**A comparison of defect formation energy, outward shift of the neighbours and maximum shift of a host atom across point defects in crystals that contain indium**

The following table gives calculated values of defect formation energy, outward shift of the neighbours and maximum shift of a host atom for 14 point defects in crystals that contain indium. All values were obtained with PBEsol in VASP.

| crystal | crystal structure | defect | defect formation energy (eV) | mean outward shift of neighbours (Å) | max. shift of a host atom (Å) |
|---|---|---|---|---|---|
| Al3Ga2InN6 | P3m1 | In-on-Al antisite (site 1 of 3), cell of 36 atoms | 3.09 | 0.202 | 0.21 |
| AlInS3 | P6_3/mmc | S vacancy (3-fold site), cell of 29 atoms | 3.07 | 0.011 | 0.58 |
| ScInN2 | Pmm2 | N vacancy (site 2 of 6), cell of 23 atoms | 2.99 | 0.053 | 0.13 |
| ScAl2In3N6 | Cm | In-on-Al antisite (site 2 of 2), cell of 36 atoms | 2.59 | 0.206 | 0.23 |
| In6Sb5As | P3m1 | Sb-on-In antisite (site 6 of 6), cell of 36 atoms | 1.39 | 0.118 | 0.13 |
| Ga5In3N8 | P3m1 | In-on-Ga antisite (site 5 of 5), cell of 48 atoms | 1.10 | 0.159 | 0.17 |
| GaIn2Te3 | P-3m1 | Te-on-In antisite, cell of 24 atoms | 0.90 | 0.069 | 0.07 |
| InSb | I-4m2 | In vacancy, cell of 31 atoms | 0.64 | −0.090 | 0.25 |
| YSc2In2N5 | R3m | Y-on-Sc antisite (site 2 of 2), cell of 30 atoms | 0.53 | 0.067 | 0.08 |
| GaInS3 | R32 | Ga-on-In antisite, cell of 30 atoms | 0.07 | −0.104 | 0.13 |
| Al2InSb3 | Imm2 | Al-on-In antisite, cell of 30 atoms | −0.05 | −0.118 | 0.12 |
| InBP2 | R3m | In vacancy, cell of 27 atoms | −0.26 | −0.413 | 0.61 |
| Mg10InAs | Amm2 | As-on-Mg antisite (site 1 of 7), cell of 36 atoms | −0.64 | −0.058 | 1.31 |
| AlInBN3 | Cm | Al-on-In antisite (site 2 of 2), cell of 36 atoms | −3.09 | −0.190 | 0.24 |

Within this set, the largest outward shift of the neighbours belongs to the In-on-Al antisite in ScAl2In3N6 (0.206 Å), while the smallest outward shift of the neighbours is found for the In vacancy in InBP2 (−0.413 Å). Crystals with a higher defect formation energy tend, on the whole, to have a larger outward shift of the neighbours as well. The S vacancy in AlInS3 departs from this trend. Its defect formation energy is higher than that of the In-on-Ga antisite in Ga5In3N8 (3.07 eV against 1.10 eV), yet its outward shift of the neighbours is smaller (0.011 Å against 0.159 Å). The 6 crystals that contain nitrogen have a mean outward shift of the neighbours of 0.083 Å, compared with −0.073 Å for the remainder. Only neutral defects are treated here, and their energies are referenced to the pure elements with which atoms are exchanged.